# Table of Fermi velocities for crystals of the Cu3Au type

Below are 9 crystals of the Cu3Au type. Their Fermi velocities come from calculations with LDA (VWN) in FLEUR MaX-R8.1. The crystal structures were relaxed with PBEsol before these calculations. Unlike the other columns, the mean atomic mass is not calculated. It is taken from the formula.

| crystal | mean atomic mass (u) | mean Fermi velocity (×10⁵ m/s) |
|---|---|---|
| ScAl3 | 31.5 | 7.11 |
| ScZr3 | 79.7 | 3.58 |
| TaCo3 | 89.4 | 2.59 |
| Mn3Pt | 90.0 | 3.06 |
| Cd3Mo | 108.3 | 2.70 |
| YSn3 | 111.3 | 7.05 |
| LaPd3 | 114.5 | 7.49 |
| LaSn3 | 123.8 | 6.08 |
| CoPt3 | 161.0 | 3.38 |

The highest Fermi velocity belongs to LaPd3, with 7.49 ×10⁵ m/s. The lowest Fermi velocity belongs to TaCo3, with 2.59 ×10⁵ m/s. For these crystals, the mean atomic mass does not follow the Fermi velocity in any clear way. A similar Fermi velocity does not mean a similar mean atomic mass. ScAl3 and YSn3 have 7.11 ×10⁵ m/s and 7.05 ×10⁵ m/s for Fermi velocity. For mean atomic mass they have 31.5 u and 111.3 u.